Computed volume per atom and density: crystals of space group P3m1

Unnamed-code calculations with PBE give the volume per atom and density listed here for 14 crystals of space group P3m1.

```
crystal   volume per atom (Å³)  density (g/cm³)
Hf4H3                     14.0             12.2
AuBCl                     20.7              6.5
La3YO6                    15.9              6.3
Ge5Sn                     22.4              6.0
Cd3Te2Se                  34.0              5.5
Sn2TeO3                   21.1              5.4
Zn2CdSe3                  25.6              5.2
Zn4SO3                    14.1              5.0
Cd4SeS3                   26.9              4.8
ZnBe3Se4                  18.9              4.5
Al2InAs3                  25.4              4.3
Ca3ZrN3                   17.3              3.5
SrCuB5                    14.6              3.3
AlSi2N                    15.4              2.6
```

The density does not follow the volume per atom in any clear way here. Density equals the mean atomic mass divided by the volume per atom. With mass in u and volume in Å³, multiplying by 1.6605 gives g/cm³. Hf4H3 has the highest density in the table, 12.2 g/cm³, and AlSi2N the lowest, 2.6 g/cm³. Densities from PBE are usually slightly too low, because its volumes are slightly larger than measured.